The values of defect formation energy and outward shift of the neighbours below were calculated, not measured. They cover 9 rhodium vacancies and were obtained with PET-OMat-S in UPET.

```json
[
  {"crystal": "BaRh2", "crystal structure": "cubic Laves", "defect": "Rh vacancy, cell of 23 atoms", "defect formation energy (eV)": 0.480, "mean outward shift of neighbours (Å)": 0.14},
  {"crystal": "NiRhAs", "crystal structure": "P4/nmm", "defect": "Rh vacancy, cell of 23 atoms", "defect formation energy (eV)": 0.621, "mean outward shift of neighbours (Å)": -0.01},
  {"crystal": "Rh6GePb", "crystal structure": "P-6m2", "defect": "Rh vacancy (site 2 of 2), cell of 23 atoms", "defect formation energy (eV)": 0.702, "mean outward shift of neighbours (Å)": -0.02},
  {"crystal": "MgRh2O4", "crystal structure": "spinel", "defect": "Rh vacancy, cell of 27 atoms", "defect formation energy (eV)": 1.044, "mean outward shift of neighbours (Å)": 0.19},
  {"crystal": "PtRh", "crystal structure": "R-3m", "defect": "Rh vacancy, cell of 31 atoms", "defect formation energy (eV)": 1.152, "mean outward shift of neighbours (Å)": -0.02},
  {"crystal": "YRh2", "crystal structure": "cubic Laves", "defect": "Rh vacancy, cell of 23 atoms", "defect formation energy (eV)": 2.175, "mean outward shift of neighbours (Å)": 0.00},
  {"crystal": "Al3Rh", "crystal structure": "Cu3Au type", "defect": "Rh vacancy, cell of 31 atoms", "defect formation energy (eV)": 2.524, "mean outward shift of neighbours (Å)": 0.02},
  {"crystal": "Ti2Al2RhRu3", "crystal structure": "I-4m2", "defect": "Rh vacancy, cell of 31 atoms", "defect formation energy (eV)": 2.828, "mean outward shift of neighbours (Å)": -0.03},
  {"crystal": "LiAl2Rh", "crystal structure": "I4/mmm", "defect": "Rh vacancy, +2% biaxial strain in the (001) plane, cell of 31 atoms", "defect formation energy (eV)": 2.869, "mean outward shift of neighbours (Å)": 0.03}
]
```

The Rh vacancy in MgRh2O4 has the largest outward shift of the neighbours in the table, at 0.19 Å. The Rh vacancy in Ti2Al2RhRu3 has the smallest, at -0.03 Å. No clear pattern links the defect formation energy to the outward shift of the neighbours in this set. All defects are treated as neutral. The energies refer to exchange of atoms with the pure elements.